Below are 14 crystals of space group P-6m2 that contain molybdenum. Their elastic constant C13 and elastic constant C12 were calculated using PET-OMAD-S as implemented in UPET.

\begin{tabular}{lrr}
\hline
crystal & C13 (GPa) & C12 (GPa) \\
\hline
WMo3N4 & 230.2 & 217.63 \\
Re6WMo & 224.8 & 285.49 \\
TaMo2CN2 & 201.8 & 198.34 \\
Ta3MoN4 & 189.4 & 191.33 \\
WMo2C3 & 188.2 & 176.15 \\
Ru6WMo & 185.5 & 222.10 \\
Hf3MoN4 & 181.9 & 176.31 \\
Mo2AsN & 177.3 & 157.51 \\
Mo2SiC & 171.9 & 187.22 \\
ZrMoC2 & 165.1 & 150.13 \\
Mo2AsP & 165.0 & 118.79 \\
V3MoN4 & 162.7 & 151.51 \\
Zr5MoN6 & 158.5 & 154.48 \\
TiMoSiGe & 149.5 & 106.11 \\
\hline
\end{tabular}

In most cases a crystal with a higher elastic constant C13 also has a higher elastic constant C12. The tendency does not hold for TaMo2CN2 against Ru6WMo: the elastic constant C13 is higher for TaMo2CN2 (201.8 GPa against 185.5 GPa), whereas its elastic constant C12 is lower (198.34 GPa against 222.10 GPa).

A second case of this kind involves WMo2C3 and Mo2SiC: with an elastic constant C13 of 188.2 GPa against 171.9 GPa, WMo2C3 has the higher elastic constant C13 of the two, but an elastic constant C12 of 176.15 GPa, which is lower than the 187.22 GPa found for Mo2SiC. Of the crystals listed, 4 contain tungsten. Their mean elastic constant C12 is 225.34 GPa, compared with 159.17 GPa for the rest.